# Calculated maximum zone-centre phonon frequency without LO shift and Debye temperature of crystals that contain tantalum

For this entry we calculated the maximum zone-centre phonon frequency without LO shift and Debye temperature of 9 crystals that contain tantalum, using SevenNet-0 as implemented in SevenNet 0.13.0.

| crystal | max. phonon at Γ, no LO shift (cm⁻¹) | elastic Debye temperature (K) |
|---|---|---|
| MgTa2O6 (P-42_1m) | 862.93 | 473.3 |
| TaBi2SbO8 (Cm) | 852.58 | 328.6 |
| K2TaSbO6 (Fm-3m) | 808.95 | 584.0 |
| Hf2TaVO8 (Cmm2) | 746.00 | 353.7 |
| Hf5TaN6 (Amm2) | 637.65 | 417.9 |
| TaNb4N5 (R-3m) | 600.85 | 323.6 |
| LiTaSe2 (P6_3/mmc) | 224.93 | 222.1 |
| TaCo2Ag (P4/mmm) | 186.03 | 261.2 |
| TaNbW2 (F-43m) | 161.77 | 212.6 |

If you sort by maximum zone-centre phonon frequency without LO shift, you will see the Debye temperature climb along with it for most of the crystals, though not for every one. Take TaBi2SbO8 (maximum zone-centre phonon frequency without LO shift 852.58 cm⁻¹, Debye temperature 328.6 K) and Hf5TaN6 (maximum zone-centre phonon frequency without LO shift 637.65 cm⁻¹, Debye temperature 417.9 K). The first has the higher maximum zone-centre phonon frequency without LO shift, but its Debye temperature is lower, which goes against the trend.

The highest Debye temperature belongs to K2TaSbO6, with 584.0 K, and the lowest Debye temperature to TaNbW2, with 212.6 K. Split the table in two: the 4 crystals that contain oxygen average 434.9 K in Debye temperature, and the rest average 287.5 K.